The table holds the density of states near the Fermi level and volume per atom of 11 crystals that contain nitrogen. All values are my own calculations with LDA, run in VASP.

| crystal | DOS within 0.2 eV of the Fermi level (states/eV per atom) | volume per atom (Å³) |
|---|---|---|
| WN (NiAs type) | 0.383 | 9.818 |
| HfVN2 (P-6m2) | 0.420 | 9.670 |
| TaWMo3N5 (P3m1) | 0.425 | 9.956 |
| Nb4VN5 (R-3m) | 0.546 | 9.945 |
| RbInCuN2 (P-4m2) | 0.534 | 18.645 |
| RbGaCuN2 (P-4m2) | 0.772 | 16.561 |
| HfNb3N4 (P-6m2) | 0.183 | 10.629 |
| HfNb2WN4 (P2/m) | 0.455 | 10.399 |
| GaHg3N (Pm-3m) | 0.503 | 20.086 |
| NbMoN2 (P-3m1) | 0.354 | 10.034 |
| B2AsN (P-3m1) | 0.100 | 11.342 |

There is no clear tendency linking the volume per atom to the density of states near the Fermi level among these crystals. GaHg3N has the largest volume per atom in the table, 20.086 Å³, and HfVN2 the smallest, 9.670 Å³. The 4 crystals that contain niobium have a mean volume per atom of 10.252 Å³, the others one of 13.725 Å³.